**Minimum direct gaps for crystals of space group C2/m**

Calculated values of minimum direct gaps follow for 11 crystals of space group C2/m. Method: r2SCAN. Program: GPAW 26.7.0. Unlike the other columns, mean atomic mass follows from the formula alone.

```
crystal     mean atomic mass (u)  minimum direct gap (eV)
K4AgAuBi2                  109.9                    1.478
MoPb2O5                     73.8                    3.259
HfSiSn2O8                   47.7                    3.221
In2Si2O7                    36.2                    3.627
HfNbO4                      55.9                    0.474
Ba2BiSbO6                   70.1                    3.290
GeSn4PbTe6                 126.7                    0.338
ScAl5N6                     22.0                    3.763
Al2O3                       20.4                    5.932
TaPb2BiO6                   90.0                    2.511
Zn2GeSn2O8                  43.8                    1.832
```

- Broadly, as the mean atomic mass rises here, the minimum direct gap falls.
- Not every pair follows the tendency. MoPb2O5 has a higher mean atomic mass than Zn2GeSn2O8 (73.8 u and 43.8 u), but its minimum direct gap is larger (3.259 eV and 1.832 eV).
- TaPb2BiO6 and HfNbO4 give one more counter-example. With the higher mean atomic mass of the two, 90.0 u against 55.9 u, TaPb2BiO6 still has the larger minimum direct gap: 2.511 eV against 0.474 eV.
- The smallest minimum direct gap is that of GeSn4PbTe6, 0.338 eV. The largest is that of Al2O3, 5.932 eV.